### A table of crystals of space group I-4 with their volume per atom and density

The values in the table were not taken from experiment but calculated with MACE-MPA-0 in MACE: they gave the volume per atom and density of 9 crystals of space group I-4. Only the mean atomic mass was independent of the calculations, being fixed by the formula of each crystal.

| crystal | volume per atom (Å³) | mean atomic mass (u) | density (g/cm³) |
|---|---|---|---|
| AlGaIn2N4 | 13.298 | 48 | 6.0 |
| GaInCu2Se4 | 24.047 | 78 | 5.4 |
| YAlIn2N4 | 15.087 | 50 | 5.5 |
| Al2HgS4 | 23.423 | 55 | 3.9 |
| AlGaInBiSb4 | 34.421 | 113 | 5.5 |
| Gd2WSiO8 | 12.384 | 55 | 7.3 |
| Sc2TaVO8 | 11.177 | 37 | 5.6 |
| SrZrRuPbO6 | 13.614 | 58 | 7.1 |
| LuV2BiO8 | 12.452 | 51 | 6.8 |

Crystals with a larger volume per atom mostly had a lower density, though the tendency was not strict. Comparing SrZrRuPbO6 with Sc2TaVO8 gave a counterexample. The volume per atom of SrZrRuPbO6, 13.614 Å³, was larger than that of Sc2TaVO8, 11.177 Å³, whereas its density, 7.1 g/cm³, was higher than the 5.6 g/cm³ found for Sc2TaVO8. The crystal SrZrRuPbO6 was the denser of the two, although its volume per atom was larger than that of Sc2TaVO8. The reason was that its atoms were heavier on average: 58 u against 37 u. Since density is the mean atomic mass divided by the volume per atom, the heavier atoms more than made up for the extra volume. At one end of the range stood Gd2WSiO8, with a density of 7.3 g/cm³, the highest density in the table. At the other end stood Al2HgS4, with 3.9 g/cm³. Taking only the 4 crystals that contain oxygen, we obtained a mean density of 6.7 g/cm³, compared with 5.3 g/cm³ for all others.